Below you find the distance to the site's neighbours, change in volume per atom and density of states near the Fermi level for 8 point defects in crystals that contain tin. The numbers are calculated values. We used PBEsol in VASP.

```
crystal     crystal structure                      defect  mean distance to neighbours (Å)  change in volume (%)  DOS within 0.4 eV of the Fermi level (states/eV per atom)
Ba2TaSnO6              P4/mmm                       25% K                            2.935                  -3.7                                                       0.08
MgAu2Sn2Pb                R3m                      25% Ge                            2.741                  -2.4                                                       0.39
Ge2SnPb                  Pmm2                      25% In                            2.762                  -1.1                                                       0.24
Rh2Sn                    Pnma                      25% In                            2.747                  -0.3                                                       0.74
IrSn2                fluorite  Cd-doped, cell of 24 atoms                            2.817                  -0.3                                                       0.46
Fe3Sn                   Fm-3m  Pb-doped, cell of 32 atoms                            2.600                   0.7                                                       0.89
SiGeSn                   P3m1  Bi-doped, cell of 24 atoms                            2.696                   1.3                                                       0.20
Si5Ge2Sn3                  Cm                      20% Sb                            2.671                   7.6                                                       0.30
```

Compare the distance to the site's neighbours with the change in volume per atom. On the whole, a larger distance to the site's neighbours comes with a smaller change in volume per atom. The tendency does not always hold. For Cd-doped IrSn2 the distance to the site's neighbours is 2.817 Å, for MgAu2Sn2Pb with 25% Ge it is 2.741 Å. The change in volume per atom of Cd-doped IrSn2 is -0.3 %, which is larger than the -2.4 % of MgAu2Sn2Pb with 25% Ge. Ba2TaSnO6 with 25% K has the largest distance to the site's neighbours in the table, at 2.935 Å. Pb-doped Fe3Sn has the smallest distance to the site's neighbours, at 2.600 Å.